# Longitudinal speed of sound and elastic constant C13 of crystals that contain niobium

The values in this table are calculated longitudinal speed of sound and elastic constant C13 for 9 crystals that contain niobium, obtained with PET-OMat-S as implemented in UPET. Calculations of this kind do not show whether all of these crystals can be made. Some exist only on paper.

| crystal | structure | longitudinal speed of sound (km/s) | C13 (GPa) |
|---|---|---|---|
| NbAl5 | P6_322 | 7.357 | 63 |
| Hf2NbMoC4 | R3m | 6.879 | 166 |
| LiNbMoO6 | R3 | 4.704 | 31 |
| ZrNbSiC | R3m | 5.821 | 126 |
| Nb3Mn3Al2 | R3m | 5.474 | 88 |
| ZrTiNbN3 | P3m1 | 7.867 | 214 |
| NbCo4W | P-6m2 | 5.493 | 135 |
| NbSi2 | P6_422 | 7.751 | 93 |
| NbSnPbC | P3m1 | 3.375 | 26 |

ZrTiNbN3 has the highest elastic constant C13, 214 GPa, while NbSnPbC has the lowest, 26 GPa. Where the longitudinal speed of sound is higher, the elastic constant C13 is mostly higher too.

NbAl5 and NbCo4W go against this tendency. The longitudinal speed of sound of NbAl5 is higher (7.357 km/s against 5.493 km/s), yet its elastic constant C13 is lower: 63 GPa against 135 GPa. The longitudinal speed of sound hardly differs between ZrTiNbN3 (7.867 km/s) and NbSi2 (7.751 km/s), while the elastic constant C13 does: 214 GPa against 93 GPa.